Below are volume per atom and density for 17 crystals that contain carbon. They come from calculations with PBE, carried out in VASP 6.6.1. Unlike the other columns, the mean atomic mass is taken from the formula rather than calculated.

| crystal | structure | volume per atom (Å³) | mean atomic mass (u) | density (g/cm³) |
|---|---|---|---|---|
| Hf4C3 | I-43m | 13.31 | 107.1 | 13.4 |
| TaWC2 | Cmmm | 14.25 | 97.2 | 11.3 |
| Bi2C | P6_3/mmc | 22.58 | 143.3 | 10.5 |
| W2MoC4 | I4/mmm | 14.99 | 73.1 | 8.1 |
| CeC | rock salt | 17.60 | 76.1 | 7.2 |
| Zn2C3 | P-3m1 | 9.46 | 33.4 | 5.9 |
| InC3S | Pm-3m | 10.51 | 36.6 | 5.8 |
| CoC3 | Cu3Au type | 7.55 | 23.7 | 5.2 |
| Ti5C | P-62m | 15.01 | 41.9 | 4.6 |
| ZrC7 | P-43m | 8.22 | 21.9 | 4.4 |
| Zr3C2 | P-62m | 25.05 | 59.5 | 3.9 |
| PC | I4mm | 9.39 | 21.5 | 3.8 |
| MoC4 | Pm-3m | 13.44 | 28.8 | 3.6 |
| SiC5 | P3m1 | 7.29 | 14.7 | 3.3 |
| Al2C3 | P4/mbm | 10.83 | 18.0 | 2.8 |
| Al2Si2C | P4/mmm | 16.18 | 24.4 | 2.5 |
| AlC3 | ReO3 type | 15.20 | 15.8 | 1.7 |

On the whole, the density rises with the mean atomic mass: where the mean atomic mass is higher, the density is mostly higher too. Zr3C2 and Zn2C3 go against this tendency. Zr3C2 has the higher mean atomic mass (59.5 u against 33.4 u), yet its density is lower (3.9 g/cm³ against 5.9 g/cm³). Although Zr3C2 has heavier atoms than Zn2C3, its density is lower. This comes entirely from the volume per atom, which is 25.05 Å³ for Zr3C2 and 9.46 Å³ for Zn2C3. Density is mean atomic mass divided by that volume, so the extra room more than offsets the extra mass. Hf4C3 has the highest density here, at 13.4 g/cm³, and AlC3 the lowest, at 1.7 g/cm³.